### Volume per atom and elastic constant C13 across a set of crystals that contain silicon

Each row of the table is one of 7 crystals that contain silicon, and the columns give the volume per atom and elastic constant C13. These values were obtained by calculation with PW91 in VASP.

```
crystal	structure	volume per atom (Å³)	C13 (GPa)
Si7Ge8Sn	P-4m2	22.996	44.7
CrSi2	P6_222	11.953	107.6
HfSiC2	P-4m2	13.247	122.5
SiSn2Pb	P-4m2	33.811	29.4
SiSn5	P-3m1	33.887	21.5
Si6GeSn	R3m	22.558	34.2
SiGe5	P-3m1	23.452	24.9
```

Sort the rows by volume per atom and the elastic constant C13 mostly drops as you go, so a larger volume per atom usually means a lower elastic constant C13. Si7Ge8Sn and Si6GeSn run against this tendency. Si7Ge8Sn has the larger volume per atom of the two (22.996 Å³ and 22.558 Å³), while its elastic constant C13 is higher (44.7 GPa and 34.2 GPa). The 4 crystals that contain tin have a mean elastic constant C13 of 32.5 GPa. For the others the mean is 85.0 GPa. Of all the crystals listed, HfSiC2 has the highest elastic constant C13 and SiSn5 the lowest elastic constant C13, with 122.5 GPa and 21.5 GPa.